I ran PBEsol calculations in VASP for 6 crystals that contain titanium and collected their formation energy, density of states near the Fermi level, Fermi velocity and volume per atom in the table below.

\begin{tabular}{lrrrrr}
\hline
crystal & structure & formation energy (eV/atom) & DOS within 0.2 eV of the Fermi level (states/eV per atom) & mean Fermi velocity (×10⁵ m/s) & volume per atom (Å³) \\
\hline
TiAlCo & half-Heusler & 0.4343 & 1.2 & 3.143 & 16.1 \\
TiCuW2 & R3m & 0.3336 & 1.1 & 2.871 & 15.1 \\
Ti3W & P2/m & 0.0035 & 1.4 & 2.281 & 16.0 \\
TiCuIrW & P4mm & -0.0935 & 0.8 & 2.239 & 14.2 \\
TiNi & P4/mmm & -0.3665 & 1.3 & 3.513 & 13.1 \\
Ti2CN & R-3m & -1.4684 & 0.3 & 6.121 & 9.6 \\
\hline
\end{tabular}

No crystal in the table exceeds TiAlCo in formation energy (0.4343 eV/atom), and none falls below Ti2CN (−1.4684 eV/atom). Volume per atom and formation energy broadly move together. Most crystals with a larger volume per atom also have a higher formation energy. An example against the trend: Ti3W has a larger volume per atom than TiCuW2, 16.0 Å³ compared with 15.1 Å³, and still a lower formation energy, 0.0035 eV/atom compared with 0.3336 eV/atom.